For 8 crystals of space group I422, the density, density of states near the Fermi level, lattice parameter c and volume per atom were calculated with PBEsol, using SIESTA 5.4.2, and are given below.

```
crystal,density (g/cm³),DOS within 0.2 eV of the Fermi level (states/eV per atom),c (Å),volume per atom (Å³)
Zr4CoAg,7.71,1.241,5.239,19.1
Zr4CoHg,8.81,1.235,5.246,19.6
Zr4CoAu,8.99,1.240,5.267,19.1
MnFeSn4,8.63,0.609,5.317,18.8
NiAuPb4,12.84,0.550,5.580,23.4
CoAuPb4,12.86,0.809,5.631,23.3
HgPtPb4,13.22,0.385,5.639,25.6
AuRhPb4,13.26,0.503,5.777,23.6
```

The highest density of states near the Fermi level in the table, 1.241 states/eV per atom, was found for Zr4CoAg. The lowest, 0.385 states/eV per atom, was found for HgPtPb4. In most cases, a higher density of states near the Fermi level went with a smaller lattice parameter c. The tendency did not hold for Zr4CoAu and Zr4CoHg. Zr4CoAu had a density of states near the Fermi level of 1.240 states/eV per atom and a lattice parameter c of 5.267 Å, while Zr4CoHg had 1.235 states/eV per atom and 5.246 Å, so the higher density of states near the Fermi level came with the larger lattice parameter c. Averaged over the 3 crystals that contain zirconium, the density of states near the Fermi level was 1.239 states/eV per atom. For the rest it was 0.571 states/eV per atom.